Calculated lattice parameter a and density of crystals of space group P-43m

For 12 crystals of space group P-43m, we calculated the lattice parameter a and density with SevenNet-l3i5+D3(BJ), using SevenNet, and the results are collected in the table below. The mean atomic mass listed here is fixed by the formula and is therefore not an outcome of the calculations.

| crystal | a (Å) | density (g/cm³) | mean atomic mass (u) |
|---|---|---|---|
| ZnPb3Te4 | 6.9430 | 5.941 | 150 |
| CdHg3Te4 | 6.5462 | 7.249 | 153 |
| Cd3HgTe4 | 6.5334 | 6.241 | 131 |
| Zn3PbTe4 | 6.3545 | 5.913 | 114 |
| Mg3BeTe4 | 6.2260 | 4.075 | 74 |
| Al3BP4 | 5.1658 | 2.598 | 27 |
| MgCd3O4 | 4.9797 | 5.722 | 53 |
| GaIn3N4 | 4.8918 | 6.670 | 59 |
| Mg3CdO4 | 4.7080 | 3.967 | 31 |
| Be4S3O | 4.5490 | 2.615 | 19 |
| Ga3AlN4 | 4.4781 | 5.403 | 37 |
| GaAl3N4 | 4.4031 | 4.021 | 26 |

As a rule, though not without exceptions, a larger lattice parameter a goes along with a higher mean atomic mass in this set. An exception is Al3BP4: its lattice parameter a is larger than that of GaIn3N4 (5.1658 Å against 4.8918 Å), yet its mean atomic mass is lower (27 u against 59 u).